Computed density of states near the Fermi level, density and mean nearest-neighbour distance for crystals of space group Pm-3m

Runs in GPAW 26.7.0 with SCAN gave the density of states near the Fermi level, density and mean nearest-neighbour distance of the 9 crystals of space group Pm-3m listed in the table. Unlike the other columns, the mean atomic mass followed directly from the formula.

| crystal | mean atomic mass (u) | DOS within 0.2 eV of the Fermi level (states/eV per atom) | density (g/cm³) | mean nearest-neighbour distance (Å) |
|---|---|---|---|---|
| YAg3B | 85 | 0.4 | 8.03 | 2.404 |
| Si | 28 | 0.4 | 2.93 | 2.514 |
| As | 75 | 0.4 | 6.37 | 2.694 |
| Ge | 73 | 0.4 | 6.31 | 2.674 |
| In | 115 | 0.5 | 6.98 | 3.011 |
| Bi | 209 | 0.5 | 10.32 | 3.228 |
| Sn | 119 | 0.5 | 6.95 | 3.050 |
| YRh3B | 82 | 0.7 | 9.38 | 2.256 |
| ZnNi3C | 51 | 0.8 | 8.17 | 2.014 |

The table showed a tendency for the mean nearest-neighbour distance to be larger in crystals whose mean atomic mass was higher. Against this tendency, the mean nearest-neighbour distance of YAg3B (2.404 Å) was smaller than that of As (2.694 Å), even though YAg3B had the higher mean atomic mass (85 u against 75 u). At the top of the range for mean nearest-neighbour distance stood Bi with 3.228 Å, and at the bottom stood ZnNi3C with 2.014 Å.